### Calculated change in volume per atom and distance to the site's neighbours of point defects in crystals that contain palladium

The table lists the change in volume per atom and distance to the site's neighbours of 15 point defects in crystals that contain palladium, calculated with EAM in LAMMPS 22 Jul 2025.

| crystal | crystal structure | defect | change in volume (%) | mean distance to neighbours (Å) |
|---|---|---|---|---|
| Co5Ni4Pd | P3m1 | 8.33% Fe | 0.147 | 2.5197 |
| Fe3Co5Pd2 | P3m1 | 16.7% Cu | 0.233 | 2.6069 |
| Co3Pd | P-6m2 | 11.1% Pt | -0.325 | 2.6123 |
| Ni2Pd | Immm | 5.56% Pt | 0.699 | 2.6178 |
| FeNi4Pd2Pt | P4mm | Al-doped, cell of 32 atoms | 0.665 | 2.6343 |
| Fe6PdPt | P4/mmm | Ag-doped, cell of 32 atoms | 1.689 | 2.6485 |
| Cu3Pd | Cu3Au type | 16.7% Au | 5.612 | 2.6655 |
| FePd | R-3m | 25% Ag | 2.456 | 2.6798 |
| CoNiPdPt | Pmmm | 12.5% Al | 1.121 | 2.6810 |
| Fe3Ni4Pd4Pt | Pm | 12.5% Ag | 0.787 | 2.6890 |
| Fe2CoPd | P4/mmm | Al-doped, cell of 32 atoms | 1.014 | 2.6924 |
| FePd3 | Cu3Au type | Ni-doped, cell of 32 atoms | -0.039 | 2.7071 |
| Cu5Au2Pd | P4/mmm | Ag-doped, cell of 32 atoms | 0.233 | 2.7192 |
| Pd | fcc | Au-doped, cell of 27 atoms | 0.555 | 2.7618 |
| AuPd | R-3m | 6.25% Ag, +0.8% biaxial strain in the (0001) plane | -0.064 | 2.8333 |

At 5.612 %, the change in volume per atom of Cu3Pd with 16.7% Au is the largest in the table. At -0.325 %, that of Co3Pd with 11.1% Pt is the smallest. The change in volume per atom does not follow the distance to the site's neighbours in any clear way here.